# Crystals that contain gallium and their mean nearest-neighbour distance, band gap and formation energy

This section treats 7 crystals that contain gallium. The table gives their mean nearest-neighbour distance, band gap and formation energy, each computed with PBEsol in Quantum ESPRESSO.

```
crystal       structure  mean nearest-neighbour distance (Å)  band gap (eV)  formation energy (eV/atom)
GaIn3Sb2As2        P3m1                                 2.64          0.000                       −0.09
Al2Ga4SbAs4P         C2                                 2.44          0.570                       −0.32
Al3GaP4              Cm                                 2.36          1.458                       −0.53
GaIn3N4            R-3m                                 2.25          0.365                        0.09
Al3GaAs2N2        P-4m2                                 2.15          0.471                       −0.45
Ca3GaN3          P4/mmm                                 2.10          0.000                       −0.82
ScV2GaO8            P-1                                 1.80          2.021                       −2.54
```

- For the mean nearest-neighbour distance, GaIn3Sb2As2 marks the upper end of the table at 2.64 Å, and ScV2GaO8 marks the lower end at 1.80 Å.
- On the whole, the mean nearest-neighbour distance grows with the formation energy, although the trend admits exceptions.
- GaIn3N4 and Al2Ga4SbAs4P depart from the trend. With a formation energy of 0.09 eV/atom, GaIn3N4 exceeds Al2Ga4SbAs4P (−0.32 eV/atom), yet the mean nearest-neighbour distance of GaIn3N4, 2.25 Å, is smaller than that of Al2Ga4SbAs4P, 2.44 Å.